# Mean nearest-neighbour distance and density for crystals of space group R3m that contain selenium

Below are the mean nearest-neighbour distance and density of 8 crystals of space group R3m that contain selenium. All values were calculated at the PET-OMAD-S level with UPET 0.3.1.

\begin{tabular}{lrr}
\hline
crystal & mean nearest-neighbour distance (Å) & density (g/cm³) \\
\hline
AuBiTeSe & 2.8573 & 10.059 \\
Mg4HgSe4S & 2.5436 & 4.136 \\
Be4CdSe2S3 & 2.1508 & 3.895 \\
Cd5Te3Se2 & 2.7042 & 5.769 \\
Ge4SnTe4Se & 2.8450 & 6.331 \\
Zn5Se2S3 & 2.3405 & 4.720 \\
GaAuTeSe & 2.4961 & 7.232 \\
ZnCd4Se5 & 2.5740 & 5.603 \\
\hline
\end{tabular}

The highest density in the table belongs to AuBiTeSe (10.059 g/cm³), and the lowest to Be4CdSe2S3 (3.895 g/cm³). The mean nearest-neighbour distance and the density broadly rise together. Crystals with a larger mean nearest-neighbour distance mostly also have a higher density.

One departure from the trend: Cd5Te3Se2 has a larger mean nearest-neighbour distance than GaAuTeSe (2.7042 Å versus 2.4961 Å), while its density is lower (5.769 g/cm³ versus 7.232 g/cm³). For the 4 crystals that contain tellurium, the density averages 7.348 g/cm³. The remaining crystals average 4.588 g/cm³.